## Fermi velocity, formation energy and mean nearest-neighbour distance across crystals that contain copper

This table holds calculated values of Fermi velocity, formation energy and mean nearest-neighbour distance for 8 crystals that contain copper. The calculations used PBE and were run in Quantum ESPRESSO.

| crystal | mean Fermi velocity (×10⁵ m/s) | formation energy (eV/atom) | mean nearest-neighbour distance (Å) |
|---|---|---|---|
| GaNiCuAg (F-43m) | 7.759 | -0.019 | 2.614 |
| AlCoCu2 (R3m) | 3.113 | -0.007 | 2.518 |
| Cu3Ru (Pmmm) | 4.035 | 0.211 | 2.512 |
| Cu2PtW (P4/mmm) | 2.701 | 0.314 | 2.673 |
| Cu2AgRu (P3m1) | 4.082 | 0.282 | 2.612 |
| CuAuSn2 (P-3m1) | 10.999 | -0.117 | 2.716 |
| Cu2AgSb (P-6m2) | 8.171 | 0.173 | 2.585 |
| CuSe (P4_2/mmc) | 7.180 | -0.100 | 2.431 |

No crystal in the table exceeds the formation energy of Cu2PtW, and none falls below that of CuAuSn2. As the formation energy grows, the Fermi velocity tends to fall, though not in every case. An exception appears between Cu2AgRu (formation energy 0.282 eV/atom, Fermi velocity 4.082 ×10⁵ m/s) and AlCoCu2 (formation energy -0.007 eV/atom, Fermi velocity 3.113 ×10⁵ m/s). The formation energy is higher for Cu2AgRu, but its Fermi velocity is higher.